This page collects 9 films with (100) faces together with their band gap and electron affinity, which we calculated with SCAN using VASP. Before these calculations, all structures were relaxed with PBEsol.

```
crystal          crystal structure    film  band gap (eV)  electron affinity (eV)
Ga3AsP2(100)                 I-4m2   5.8 Å           0.42                    4.97
AlIn2Cu3O6(100)               C2/m  21.1 Å           0.44                    5.49
LiBiTeSe(100)               Pmn2_1   8.9 Å           0.61                    4.35
AlIn4As3P2(100)                 C2  18.7 Å           1.15                    3.48
NbNO(100)                   I4_1md   5.9 Å           1.58                    4.90
LiBeAs(100)                 P4/nmm   3.7 Å           1.78                    2.28
BaBiBrO2(100)                 I4mm   6.1 Å           1.82                    3.10
TiO2(100)                     C2/m   5.8 Å           3.76                    4.57
RbGeCl3(100)                P2_1/m  10.9 Å           4.13                    2.03
```

Sorting the table by electron affinity shows the band gap mostly falling, so crystals with a larger electron affinity usually have a smaller band gap. NbNO(100) and LiBiTeSe(100) break the pattern: NbNO(100) has the larger electron affinity of the two (4.90 eV versus 4.35 eV), and still its band gap (1.58 eV) is larger than that of LiBiTeSe(100) (0.61 eV).

Likewise, TiO2(100) has a larger electron affinity than AlIn4As3P2(100), with 4.57 eV against 3.48 eV, and still its band gap of 3.76 eV is larger than the 1.15 eV found for AlIn4As3P2(100). RbGeCl3(100) shows the largest band gap in this set, 4.13 eV, and Ga3AsP2(100) the smallest, 0.42 eV.